## Work function and surface energy of films with (100) faces that contain germanium

The table lists the work function and surface energy of 18 films with (100) faces that contain germanium, calculated with PBE in CP2K 2026.2.

| crystal | crystal structure | film | work function (eV) | surface energy (J/m²) |
|---|---|---|---|---|
| NaAlGe(100) | P4/nmm | 8.4 Å | 3.147 | 0.6 |
| LaCu2Ge2(100) | I4/mmm | 8.5 Å | 3.861 | 1.3 |
| Hf3Ge2(100) | P4/mbm | 7.2 Å | 3.947 | 2.1 |
| LaRhGe3(100) | I4mm | 8.9 Å | 3.988 | 0.9 |
| GeSn(100) | Fmmm | 5.5 Å | 4.019 | 0.4 |
| ZrPtGe2(100) | Pmn2_1 | 8.2 Å | 4.081 | 1.2 |
| Ti3NiPt2Ge3(100) | I-4m2 | 8.3 Å | 4.144 | 2.0 |
| HfPtGe2(100) | Pmn2_1 | 5.8 Å | 4.249 | 1.3 |
| Hf2Si3Ge(100) | C2 | 4.4 Å | 4.300 | 1.5 |
| W3Si4Ge2(100) | Fmm2 | 9.2 Å | 4.429 | 2.0 |
| Co3PdGe4(100) | C2/m | 17.3 Å | 4.451 | 1.7 |
| CoAuGe2(100) | Pmn2_1 | 3.6 Å | 4.509 | 0.9 |
| Rh2SiGe(100) | Pmn2_1 | 6.4 Å | 4.528 | 1.5 |
| CoCuGe2(100) | Pmn2_1 | 7.1 Å | 4.538 | 1.3 |
| NiRuGe2(100) | Pmn2_1 | 9.4 Å | 4.561 | 1.6 |
| ZnAuGe2(100) | Pmn2_1 | 8.0 Å | 4.601 | 0.4 |
| CoPtGe2(100) | Pmn2_1 | 5.4 Å | 4.608 | 1.4 |
| WSiGe(100) | I4mm | 6.5 Å | 4.777 | 2.3 |

The 4 crystals in the table that contain silicon differ in mean surface energy from the others: 1.8 J/m² compared with 1.2 J/m². No clear relation between the surface energy and the work function is apparent in the table.